**Calculated values of elastic constant C11, bulk modulus and elastic constant C44 for crystals of three elements**

For 16 crystals of three elements, the elastic constant C11, bulk modulus and elastic constant C44 were calculated with SevenNet-l3i5 using SevenNet. The results are tabulated below.

```
crystal           structure  C11 (GPa)  bulk modulus (GPa)  C44 (GPa)
Ta2NbN3                 R32      562.9                 335      184.8
Al2CoRu              P4/mmm      318.5                 194       80.0
SiSnC2                 P3m1      307.6                 177       84.4
LaAlO3     cubic perovskite      306.2                 196      140.4
Nb5Al2C3               R-3m      290.1                 184       80.9
TiVO4               P-42_1m      262.4                 219       69.9
TiTaFe2             Heusler      260.4                 204       47.7
BaGeO3     cubic perovskite      230.8                 141      131.4
Al3CoCu                P3m1      205.2                 132       47.1
Al3Cu3Rh2             P-6m2      195.3                 137       15.2
La5YO9                 P3m1      189.6                 114       52.6
Rh3Si2Se2              R-3m      161.2                 119       38.6
Y4PTe3                Pm-3m      149.5                  65       10.2
Ag8OF3                P-3m1       95.2                  84       19.9
AlAgTe2                R-3m       79.9                  49        4.2
LiPbBr3    cubic perovskite       43.1                  17        2.3
```

A higher elastic constant C11 tended to go with a higher bulk modulus. SiSnC2 and TiTaFe2 went against this tendency. SiSnC2 had the higher elastic constant C11 (307.6 GPa against 260.4 GPa), yet its bulk modulus (177 GPa) was lower than that of TiTaFe2 (204 GPa). The highest bulk modulus in the table belonged to Ta2NbN3 (335 GPa), the lowest to LiPbBr3 (17 GPa).